Calculated density, formation energy, lattice parameter a and band gap of crystals of space group P-43m

The table lists the calculated density, formation energy, lattice parameter a and band gap of 10 crystals of space group P-43m. All values were obtained with optB88-vdW in CP2K 2026.2.

| crystal | density (g/cm³) | formation energy (eV/atom) | a (Å) | band gap (eV) |
|---|---|---|---|---|
| Na2Cd3Te4 | 4.632 | -0.5713 | 6.843 | 0.76 |
| Na2Cd3Se4 | 4.414 | -0.7351 | 6.407 | 0.80 |
| SiGe4Sn3 | 4.939 | 0.0768 | 6.099 | 0.00 |
| Pt4Si3Ge5 | 9.259 | -0.2355 | 6.039 | 0.00 |
| Zn4TeS3 | 4.476 | -0.8268 | 5.647 | 1.10 |
| Si7Ge | 2.688 | 0.0131 | 5.499 | 0.59 |
| Si4Ge3C | 3.815 | 0.2224 | 5.301 | 0.00 |
| Si7C | 2.474 | 0.1732 | 5.193 | 0.00 |
| SiSn3C4 | 6.034 | 0.6588 | 4.918 | 1.85 |
| Si4GeC3 | 3.548 | 0.1917 | 4.694 | 0.00 |

The lattice parameter a is largest for Na2Cd3Te4 (6.843 Å) and smallest for Si4GeC3 (4.694 Å). Where the lattice parameter a is larger, the formation energy is mostly lower. An exception to this trend is Na2Cd3Te4: its lattice parameter a is larger than that of Zn4TeS3 (6.843 Å vs 5.647 Å), yet its formation energy is higher (-0.5713 eV/atom vs -0.8268 eV/atom). The mean lattice parameter a amounts to 5.027 Å for the 4 crystals that contain carbon and to 6.089 Å for all other crystals in the table.